Here we look at 6 crystals of space group I4/m. Their minimum optical phonon frequency, effective electron mass, transverse speed of sound and elastic constant C33 were calculated with PBE, using VASP 6.6.1, and are collected in the table.

```
crystal,min. optical phonon at Γ (cm⁻¹),electron mass (mₑ),transverse speed of sound (km/s),C33 (GPa)
YAl4N5,-192.71,0.41,5.2,289.14
Mg4ZnSe5,-27.50,0.30,3.0,114.09
Mg4ZnS5,32.01,0.40,4.0,138.06
YIn4N5,127.36,0.09,3.5,231.68
Sc4InN5,160.68,0.56,5.1,340.61
Mg4ZnO5,184.49,0.32,5.0,261.65
```

As a rule, the elastic constant C33 and the transverse speed of sound rise together here, although the rule need not hold for every pair. Check YIn4N5 and Mg4ZnS5 for yourself. YIn4N5 has the higher elastic constant C33 (231.68 GPa, against 138.06 GPa for Mg4ZnS5), yet its transverse speed of sound (3.5 km/s) is lower than that of Mg4ZnS5 (4.0 km/s). Look at the phonon frequencies listed in the table. Any value printed with a minus sign is really an imaginary frequency, and its presence means the structure is not stable in the form given.